Table of band gaps for crystals of three elements

For 10 crystals of three elements, we report the band gaps as obtained from calculations with mBJ, run in VASP. The geometries come from an earlier relaxation with r2SCAN and were kept as they were for the present calculations. The mean atomic mass in the table is not a result of the calculations but follows directly from the chemical formula.

```
crystal,structure,mean atomic mass (u),band gap (eV)
TiZnO3,R-3,32.2,3.902
InAlN2,Pna2_1,42.5,2.647
Sc2Hf2O7,Fd-3m,50.8,3.971
Ga2CdS4,spinel,54.3,2.742
ZnSiAs2,I-42d,60.8,1.774
HfWO5,Pm,63.2,2.212
Al2TeSe4,I4/m,71.1,1.872
MgHg2O3,P3m1,78.9,0.145
Cd3TeSe2,P3m1,103.8,1.309
GaInSb2,P-4m2,107.0,0.365
```

Among the crystals listed, the largest band gap belongs to Sc2Hf2O7 (3.971 eV) and the smallest band gap to MgHg2O3 (0.145 eV). Looking at the band gap and the mean atomic mass side by side, one tends to fall as the other rises: a larger band gap mostly comes with a lower mean atomic mass. One departure from this trend is Sc2Hf2O7: its band gap of 3.971 eV is larger than that of TiZnO3 (3.902 eV), yet its mean atomic mass, 50.8 u, is higher than the 32.2 u of TiZnO3.